### Crystals of space group P-6m2: volume per atom and effective hole mass

Here we look at 9 crystals of space group P-6m2. For each one, the table gives the volume per atom and effective hole mass, calculated with PBE+D3(BJ) using Quantum ESPRESSO.

```
crystal     volume per atom (Å³)  hole mass (mₑ)
AlB7N8                       9.7            1.27
GaInSe2                     26.8            0.16
Al2SeS                      23.0            0.51
Na2Be2SbAs                  20.0            0.31
AlB7P8                      16.1            0.46
In4Se3S                     28.4            0.12
K2Be2SbAs                   24.4            0.31
Li2Be2SbAs                  16.1            0.32
In2SeS                      27.8            0.16
```

There is a tendency here: a larger effective hole mass usually goes along with a smaller volume per atom. Al2SeS and Li2Be2SbAs go against this. With 0.51 mₑ, Al2SeS has the larger effective hole mass (for Li2Be2SbAs it is 0.32 mₑ), but the volume per atom of Al2SeS, 23.0 Å³, is larger than that of Li2Be2SbAs, 16.1 Å³. The volume per atom runs from 9.7 Å³ for AlB7N8 up to 28.4 Å³ for In4Se3S.

These results don't tell us which crystals can be made in practice. Some of the crystals here exist only on paper.